## Formation energy and mean nearest-neighbour distance of crystals of space group P4/mmm that contain ruthenium

Calculated values of formation energy and mean nearest-neighbour distance for 12 crystals of space group P4/mmm that contain ruthenium are collected in the table. The calculations used r2SCAN in GPAW 26.7.0. The mean atomic mass needs no calculation of the crystal, since the formula fixes it.

| crystal | mean atomic mass (u) | formation energy (eV/atom) | mean nearest-neighbour distance (Å) |
|---|---|---|---|
| HfNbRu4Si4 | 78.80 | -0.5895 | 2.4752 |
| TiTa2Nb2Ru5 | 110.09 | -0.4106 | 2.6913 |
| CoRuSi2 | 54.04 | -0.4161 | 2.4393 |
| TaCo2Ru | 99.97 | -0.1008 | 2.6212 |
| Al4CuRu | 45.42 | -0.3193 | 2.5156 |
| IrRuSi2 | 87.36 | -0.4099 | 2.5553 |
| HfNbRu2Mo4 | 107.17 | 0.0866 | 2.7361 |
| Nb2Ru9Mo | 99.28 | -0.1097 | 2.7082 |
| Sr2ZrRuO6 | 46.35 | -2.7783 | 2.1590 |
| Ti2CuRu | 65.09 | -0.4299 | 2.6499 |
| HfTaRu4Si4 | 87.61 | -0.5612 | 2.4634 |
| Al6CoPtRu4 | 68.35 | -0.7585 | 2.5550 |

A tendency is clear: where the mean nearest-neighbour distance is larger, the mean atomic mass is mostly higher too. Against the trend, the mean atomic mass of Ti2CuRu (65.09 u) is lower than that of HfTaRu4Si4 (87.61 u), even though the mean nearest-neighbour distance of Ti2CuRu is larger, 2.6499 Å against 2.4634 Å.